For 13 crystals of space group P-43m, the maximum zone-centre phonon frequency without LO shift, volume per atom and minimum optical phonon frequency were calculated with MACE-MPA-0, using MACE 0.3.16. The results are given in the table below.

| crystal | max. phonon at Γ, no LO shift (cm⁻¹) | volume per atom (Å³) | min. optical phonon at Γ (cm⁻¹) |
|---|---|---|---|
| In4BiSb3 | 168.00 | 36.9 | 37.37 |
| Y2Mg3As4 | 267.73 | 29.5 | 48.76 |
| Na3LiCl4 | 273.14 | 28.4 | 68.79 |
| Si5Sn3 | 365.03 | 25.7 | 79.07 |
| La4MgP4O | 396.13 | 24.8 | 49.61 |
| Al4SbAs3 | 327.98 | 24.7 | 86.99 |
| V3Ge4Sn | 257.89 | 24.2 | -63.42 |
| Y4MgP4O | 484.10 | 21.7 | 65.57 |
| Ga3In5Ir4 | 182.25 | 20.4 | 42.55 |
| In4AsN3 | 452.94 | 18.7 | 81.47 |
| Cu4SeO | 508.27 | 17.7 | -59.79 |
| ScIn3N4 | 594.13 | 15.8 | 111.44 |
| B4AsN3 | 825.53 | 7.9 | 317.17 |

The volume per atom and the maximum zone-centre phonon frequency without LO shift mostly move in opposite directions. A crystal with a larger volume per atom usually has a lower maximum zone-centre phonon frequency without LO shift. One exception: Si5Sn3 has a larger volume per atom than Ga3In5Ir4 (25.7 Å³ against 20.4 Å³), while the maximum zone-centre phonon frequency without LO shift of Si5Sn3 is higher (365.03 cm⁻¹ against 182.25 cm⁻¹). Averaged over the 3 crystals that contain nitrogen, the volume per atom is 14.1 Å³, compared with 25.4 Å³ for the rest. The volume per atom ranges from 7.9 Å³ for B4AsN3 to 36.9 Å³ for In4BiSb3. Negative values in the phonon frequency table are the usual way of listing imaginary frequencies. Any such entry means the structure, as given, is not stable.